This table covers change in volume per atom and distance to the site's neighbours for 17 point defects in crystals that contain silicon. The numbers come from calculations. They were run in GPAW 26.7.0 with PBE.

```
crystal,crystal structure,defect,change in volume (%),mean distance to neighbours (Å)
NbSi2,P6_222,16.7% As,1.847,2.8941
SiGe2Sn,P3m1,"Sb-doped, cell of 36 atoms",1.758,2.7474
BaNaLi4Si2,Pmm2,25% Ga,-2.511,2.7119
Si4Ge3Sn,R3m,"Bi-doped, cell of 32 atoms",1.367,2.6998
WSiGe,I4mm,"Zn-doped, cell of 27 atoms",-0.115,2.6911
SiGe2,C2/m,"Sb-doped, cell of 24 atoms",3.245,2.6512
MnSi,P2_13,25% Zn,4.184,2.6406
Si7C,Amm2,"Sb-doped, cell of 32 atoms",2.214,2.6123
Si,Ia-3,1.56% As,0.198,2.4685
Si2Ge3Sn,P3m1,16.7% P,-1.454,2.4617
Si5GeSn2,P3m1,"P-doped, cell of 32 atoms",-0.790,2.4212
Si5Ge7,Cm,20% P,-0.327,2.4032
Si3Ge,P3m1,"P-doped, −1.5% biaxial strain in the (0001) plane, cell of 36 atoms",-0.669,2.3375
Si4Ge3C,Pm,"B-doped, cell of 32 atoms",0.481,2.1261
Si5SnC6,P3m1,16.7% N,-0.773,2.0789
Si5Ge3C2,R3m,"B-doped, cell of 30 atoms",-0.038,2.0640
SiGeO4,P-42_1m,"Sb-doped, cell of 24 atoms",8.509,2.0321
```

NbSi2 with 16.7% As has the largest distance to the site's neighbours in the table, at 2.8941 Å. Sb-doped SiGeO4 has the smallest, at 2.0321 Å. Sort the crystals by distance to the site's neighbours. The change in volume per atom then shows no clear order. B-doped Si5Ge3C2 and Sb-doped SiGeO4 are close in distance to the site's neighbours, with 2.0640 Å and 2.0321 Å. They differ clearly in change in volume per atom. The values are −0.038 % and 8.509 %.